### Computed band gaps of crystals of space group R-3c

The table lists 10 crystals of space group R-3c together with their band gaps, calculated with RPBE in SIESTA 5.4.2. Structural relaxation preceded the calculations and was carried out with PBEsol. The mean atomic mass is determined by the formula alone and requires no calculation.

\begin{tabular}{lrr}
\hline
crystal & mean atomic mass (u) & band gap (eV) \\
\hline
LaFeO3 & 49 & 0.000 \\
LaTiO3 & 47 & 0.000 \\
CoCO3 & 24 & 0.243 \\
TaCuO3 & 58 & 0.808 \\
Cs6Cl4O & 87 & 2.541 \\
LiAsO3 & 26 & 2.578 \\
CdCO3 & 34 & 3.123 \\
LaGaO3 & 51 & 3.842 \\
ZnCO3 & 25 & 3.983 \\
YAlO3 & 33 & 5.170 \\
\hline
\end{tabular}

Within this table, the mean atomic mass and the band gap show no clear relation.